Crystals of space group R-3m and their calculated Drude plasma energy and product of resistivity and mean free path

The table lists the Drude plasma energy and product of resistivity and mean free path of 10 crystals of space group R-3m, calculated with r2SCAN in the unnamed plane-wave code.

| crystal | Drude plasma energy (eV) | resistivity × mean free path (×10⁻¹⁶ Ω m²) |
|---|---|---|
| Mg2Ni3B | 4.06 | 13.40 |
| AlAg | 8.03 | 9.13 |
| ScZrN2 | 6.52 | 10.43 |
| Sc2TeSe | 2.99 | 22.24 |
| LaZrN2 | 5.38 | 13.59 |
| Nb2AlC | 4.65 | 11.70 |
| CoPdO2 | 3.77 | 23.24 |
| Hf2C | 4.20 | 12.23 |
| HfNbC2 | 5.83 | 10.62 |
| YZrN2 | 6.15 | 11.93 |

For the majority of entries, a larger product of resistivity and mean free path is accompanied by a lower Drude plasma energy. LaZrN2 and Hf2C depart from this tendency. LaZrN2 has the larger product of resistivity and mean free path (13.59 ×10⁻¹⁶ Ω m² against 12.23 ×10⁻¹⁶ Ω m²), yet its Drude plasma energy (5.38 eV) is higher than that of Hf2C (4.20 eV). Among the entries, the largest product of resistivity and mean free path belongs to CoPdO2, at 23.24 ×10⁻¹⁶ Ω m², and the smallest to AlAg, at 9.13 ×10⁻¹⁶ Ω m². Along ScZrN2 10.43 ×10⁻¹⁶ Ω m², YZrN2 11.93 ×10⁻¹⁶ Ω m², LaZrN2 13.59 ×10⁻¹⁶ Ω m², where one element descends its group in the periodic table, every step raises the product of resistivity and mean free path.